Crystals that contain lanthanum: calculated mean nearest-neighbour distance, density and formation energy

For 12 crystals that contain lanthanum, the mean nearest-neighbour distance, density and formation energy were calculated with LDA, using VASP. The results are given in the table below.

\begin{tabular}{lrrrr}
\hline
crystal & structure & mean nearest-neighbour distance (Å) & density (g/cm³) & formation energy (eV/atom) \\
\hline
LaLu3B & Pm-3m & 2.674 & 9.3 & 0.036 \\
LaZn5 & P6/mmm & 2.659 & 7.7 & -0.311 \\
La2GaAg4Sn & R-3m & 2.926 & 8.8 & -0.358 \\
LaIrSi3 & I4mm & 2.516 & 7.8 & -0.911 \\
LaY3Se4 & Pm-3m & 2.872 & 6.3 & -1.914 \\
LaCuO2 & R-3m & 1.933 & 5.6 & -2.563 \\
La2MnAlO6 & P4/mmm & 2.028 & 7.1 & -3.357 \\
NaLaTi2O6 & Pmm2 & 2.058 & 5.2 & -3.456 \\
La2TiNbO7 & Ama2 & 2.028 & 6.2 & -3.496 \\
KLaTi2O6 & P4/mmm & 2.074 & 5.3 & -3.497 \\
La2LuNbO7 & Ama2 & 2.084 & 7.4 & -3.716 \\
La3YO6 & Cm & 2.310 & 6.7 & -3.825 \\
\hline
\end{tabular}

- Among these crystals, the mean nearest-neighbour distance of La2GaAg4Sn is the largest, at 2.926 Å. That of LaCuO2 is the smallest, at 1.933 Å.
- As a general tendency, the density is higher where the mean nearest-neighbour distance is larger.
- An exception is found in LaY3Se4 and LaIrSi3: although the mean nearest-neighbour distance of LaY3Se4 is larger (2.872 Å against 2.516 Å), its density is lower than that of LaIrSi3 (6.3 g/cm³ against 7.8 g/cm³).
- Although the mean nearest-neighbour distance of La2MnAlO6 (2.028 Å) is close to that of NaLaTi2O6 (2.058 Å), their density differs clearly: 7.1 g/cm³ against 5.2 g/cm³.